Here are 6 crystals that contain platinum. We calculated their maximum lasting d-shell moment and maximum instantaneous d-shell moment with PBEsol+DMFT, using w2dynamics. One thing to know: the crystal structures came from an earlier relaxation with r2SCAN+D3(BJ). DMFT describes the paramagnet at 600 K. The mean atomic mass is just the formula, worked out. No calculation needed.

```
crystal      structure  max. lasting moment of a d shell (μB)  max. instantaneous moment of a d shell (μB)  mean atomic mass (u)
NiPt2Se6           R-3                                    0.2                                          1.1                102.52
VPt2Te3Se3        P3m1                                    2.1                                          2.6                117.87
VPtTe4            P2/m                                    2.0                                          2.5                126.07
TiPtTe4           P2/m                                    0.3                                          1.5                125.56
Ni2PtSe6           R-3                                    0.1                                          1.1                 87.37
NbPt2Te3Se3       P3m1                                    0.4                                          1.8                122.53
```

Now compare the maximum instantaneous d-shell moment with the maximum lasting d-shell moment. A larger maximum instantaneous d-shell moment mostly comes with a larger maximum lasting d-shell moment.